Computed volume per atom and density for crystals that contain oxygen

For 14 crystals that contain oxygen I computed the volume per atom and density with MACE-MPA-0. The calculations were carried out in MACE, and the table summarizes the results. The mean atomic mass column requires no calculation, as it is determined by the formula of each crystal.

```
crystal            volume per atom (Å³)  mean atomic mass (u)  density (g/cm³)
BaO (NiAs type)                  21.633                  76.7              5.9
Gd2O3 (P6/mmm)                   19.874                  72.5              6.1
ZrRuPb2O6 (R3m)                  13.888                  70.3              8.4
LiCuBi2O6 (R32)                  13.335                  58.4              7.3
In3O4 (Fd-3m)                    14.899                  58.4              6.5
CdSnO3 (Pnma)                    12.550                  55.8              7.4
LaCO (C2/m)                      17.549                  55.6              5.3
Ag3O4 (P2_1/c)                   13.714                  55.4              6.7
Sr2RuO4 (I4/mmm)                 14.056                  48.6              5.7
La2MgTiO6 (R-3)                  12.405                  44.6              6.0
KLuTi2O6 (Amm2)                  12.147                  40.6              5.5
GdSc3O6 (Cm)                     14.326                  38.8              4.5
CuCrO2 (R-3m)                    11.571                  36.9              5.3
Mg8ZnCdO10 (R-3m)                10.082                  26.6              4.4
```

I find the largest volume per atom for BaO (21.633 Å³) and the smallest volume per atom for Mg8ZnCdO10 (10.082 Å³). I observe a general tendency for the mean atomic mass to be higher in crystals whose volume per atom is larger, with some exceptions. I find a departure from this tendency in GdSc3O6 and CdSnO3. The volume per atom is 14.326 Å³ for GdSc3O6 and 12.550 Å³ for CdSnO3, so it is larger for GdSc3O6, yet the mean atomic mass of GdSc3O6, 38.8 u, is lower than the 55.8 u of CdSnO3. A similar volume per atom does not imply a similar mean atomic mass here. The volume per atom of ZrRuPb2O6 is 13.888 Å³ and that of Sr2RuO4 is 14.056 Å³, but their mean atomic masses are 70.3 u and 48.6 u.